The defect formation energy and maximum shift of a host atom of oxygen vacancies from calculation

Each row of the table is one of 14 oxygen vacancies. The columns give the defect formation energy and maximum shift of a host atom. All entries were obtained with MACE-MPA-0 in MACE.

```
crystal    crystal structure                                               defect  defect formation energy (eV)  max. shift of a host atom (Å)
TiO2                    C2/m            O vacancy (site 2 of 4), cell of 35 atoms                         −0.06                           0.23
Cu2O                   Pn-3m                          O vacancy, cell of 23 atoms                          2.33                           0.35
CaSbAsO6                P312                          O vacancy, cell of 26 atoms                          3.67                           0.47
ZnO              zinc blende                          O vacancy, cell of 31 atoms                          4.26                           0.25
Zr2SiGeO8              P-4m2  O vacancy (next to 1 Ge and 1 Zr), cell of 23 atoms                          4.40                           0.50
LaP3O9                C222_1            O vacancy (site 4 of 5), cell of 25 atoms                          4.54                           0.40
ScAlBi2O6                 R3           O vacancy (next to 1 Al), cell of 29 atoms                          4.55                           0.43
Mg2Cd3O5                C2/m  O vacancy (next to 2 Cd and 4 Mg), cell of 29 atoms                          4.59                           0.79
HfSnO4                  Cmmm  O vacancy (next to 2 Hf and 1 Sn), cell of 23 atoms                          4.96                           0.72
ZrTiO4                P2_1/m            O vacancy (site 3 of 4), cell of 23 atoms                          5.36                           0.27
Zr2HfTiO8               Cmm2            O vacancy (site 4 of 4), cell of 23 atoms                          5.55                           0.28
Si2N2O                Cmc2_1                          O vacancy, cell of 29 atoms                          6.12                           0.25
SiO2                      C2            O vacancy (site 3 of 5), cell of 23 atoms                          6.14                           0.43
ScAlO3                   R3c                          O vacancy, cell of 39 atoms                          6.39                           0.19
```

Sorting the crystals by defect formation energy does not put them in any clear order of maximum shift of a host atom. A similar defect formation energy does not imply a similar maximum shift of a host atom. The O vacancy in LaP3O9 has 4.54 eV and the O vacancy in Mg2Cd3O5 has 4.59 eV. The maximum shifts of a host atom are 0.40 Å and 0.79 Å. The largest maximum shift of a host atom in the table belongs to the O vacancy in Mg2Cd3O5, with 0.79 Å. The smallest belongs to the O vacancy in ScAlO3, with 0.19 Å.